## Calculation of bulk modulus, band gap and elastic constant C33 for crystals of three elements

In the table, calculated values of the bulk modulus, band gap and elastic constant C33 are given for 9 crystals of three elements. The calculations were performed with VASP at the LDA level.

```
crystal           bulk modulus (GPa)  band gap (eV)  C33 (GPa)
GaAlSb2 (P-4m2)                   56           0.40         85
NaSbF4 (R-3m)                     63           3.66         73
Bi2SeO2 (I4/mmm)                  94           0.48        134
GaAgTe2 (I-42d)                   55           0.28         69
In2SbAs (P-4m2)                   52           0.00         72
NbSiC2 (P6_3mc)                  212           0.00        350
HgCdTe2 (P-4m2)                   46           0.00         58
Zn2SeS (P4/mmm)                   98           0.00        158
ZrMo2N3 (P6_322)                 344           0.00        796
```

The extremes of the elastic constant C33 are given by ZrMo2N3 with 796 GPa at the upper end and by HgCdTe2 with 58 GPa at the lower end. The elastic constant C33 and the bulk modulus are found to rise together in most cases. GaAlSb2 goes against this: its elastic constant C33 is higher than that of NaSbF4 (85 GPa against 73 GPa), yet its bulk modulus is lower (56 GPa against 63 GPa).